Computed ionisation energy, mean nearest-neighbour distance and band gap for a set of films with (100) faces

For 13 films with (100) faces, the ionisation energy, mean nearest-neighbour distance and band gap were calculated with PBEsol in VASP 6.6.1 and are given in the table.

<table>
<tr><th>crystal</th><th>crystal structure</th><th>film</th><th>ionisation energy (eV)</th><th>mean nearest-neighbour distance (Å)</th><th>band gap (eV)</th></tr>
<tr><td>SnO2(100)</td><td>P4_2/mnm</td><td>4.8 Å</td><td>8.06</td><td>2.02</td><td>1.8</td></tr>
<tr><td>Al3In2As5(100)</td><td>Imm2</td><td>6.2 Å</td><td>5.23</td><td>2.49</td><td>0.4</td></tr>
<tr><td>In5SbAs4(100)</td><td>I-4m2</td><td>4.4 Å</td><td>4.84</td><td>2.61</td><td>1.1</td></tr>
<tr><td>Al3InO6(100)</td><td>–</td><td>12 Å, In at the surface</td><td>6.58</td><td>1.80</td><td>3.1</td></tr>
<tr><td>Ga2O3(100)</td><td>C2/m</td><td>17.9 Å</td><td>7.07</td><td>1.87</td><td>2.2</td></tr>
<tr><td>Ta2O5(100)</td><td>Pmmn</td><td>5.8 Å</td><td>6.11</td><td>1.90</td><td>2.3</td></tr>
<tr><td>MgScSe2I(100)</td><td>I-4m2</td><td>8.5 Å</td><td>5.14</td><td>2.63</td><td>0.8</td></tr>
<tr><td>MgZnO2(100)</td><td>Pmn2_1</td><td>6.5 Å</td><td>5.78</td><td>1.91</td><td>2.2</td></tr>
<tr><td>Ga5Sb4As(100)</td><td>I-4</td><td>9.5 Å</td><td>4.95</td><td>2.61</td><td>0.8</td></tr>
<tr><td>GaAlP2(100)</td><td>Pmn2_1</td><td>3.8 Å</td><td>5.91</td><td>2.29</td><td>2.0</td></tr>
<tr><td>ZrHfO4(100)</td><td>P2_1</td><td>5.0 Å</td><td>7.25</td><td>2.00</td><td>3.3</td></tr>
<tr><td>Al3Sb2P(100)</td><td>Imm2</td><td>10.5 Å</td><td>5.13</td><td>2.45</td><td>0.6</td></tr>
<tr><td>HfTiO4(100)</td><td>C2</td><td>4.9 Å</td><td>8.02</td><td>1.86</td><td>3.8</td></tr>
</table>

Ionisation energy ranges from 4.84 eV for In5SbAs4(100) to 8.06 eV for SnO2(100). Where the ionisation energy is higher, the mean nearest-neighbour distance is mostly smaller. An exception: SnO2(100), with ionisation energy 8.06 eV, has a mean nearest-neighbour distance of 2.02 Å, while Al3InO6(100), with ionisation energy 6.58 eV, has 1.80 Å. So SnO2(100) has the higher ionisation energy, but its mean nearest-neighbour distance is larger. The 7 crystals that contain oxygen have a mean ionisation energy of 6.98 eV, the others one of 5.20 eV.